Using the unnamed code at the HSE06 level, we calculated the band gaps of 11 crystals that contain oxygen. The values are listed below. Note the mean atomic mass column: it comes straight from the formula rather than from the calculations.

\begin{tabular}{lrrr}
\hline
crystal & structure & mean atomic mass (u) & band gap (eV) \\
\hline
MgO & CsCl type & 20.2 & 4.24 \\
LaAlO3 & R-3c & 42.8 & 4.92 \\
SiO2 & I-42d & 20.0 & 7.71 \\
Na2O & antifluorite & 20.7 & 3.37 \\
CdAl2O4 & spinel & 32.9 & 4.54 \\
Ga2O3 & corundum & 37.5 & 4.64 \\
SiO2 & C2/c & 20.0 & 7.71 \\
HgCr2O4 & spinel & 52.7 & 2.44 \\
GeO2 & rutile & 34.9 & 3.82 \\
SnO & P4/nmm & 67.4 & 0.73 \\
La2O3 & P-62m & 65.2 & 2.76 \\
\hline
\end{tabular}

There is a general tendency for the mean atomic mass to fall as the band gap rises: a larger band gap mostly goes with a lower mean atomic mass. The trend does not hold everywhere. Compare LaAlO3 and Na2O, with a band gap of 4.92 eV and 3.37 eV respectively. Although LaAlO3 has the larger band gap, its mean atomic mass of 42.8 u is higher than the 20.7 u found for Na2O.